Computed volume per atom and density of elemental crystals

The table lists the volume per atom and density of 10 elemental crystals, which we calculate with PBEsol+D4 in the unnamed code.

| crystal | volume per atom (Å³) | density (g/cm³) |
|---|---|---|
| Hf (hcp) | 21.40 | 13.85 |
| Hf (fcc) | 21.48 | 13.80 |
| Cu (hcp) | 11.05 | 9.55 |
| Ni (bcc) | 10.30 | 9.46 |
| Cd (bcc) | 20.60 | 9.06 |
| Sb (R-3m) | 28.90 | 7.00 |
| Ge (I4_1/amd) | 17.95 | 6.72 |
| Ge (diamond) | 22.44 | 5.38 |
| Ba (bcc) | 60.87 | 3.75 |
| C (diamond) | 5.57 | 3.58 |

We find no clear connection between the volume per atom and the density here. The density follows from two numbers: the mean atomic mass in u and the volume per atom in Å³. Their quotient, multiplied by 1.6605, is the density in g/cm³. Among the crystals, Ba reaches the largest volume per atom with 60.87 Å³, while C shows the smallest volume per atom with 5.57 Å³.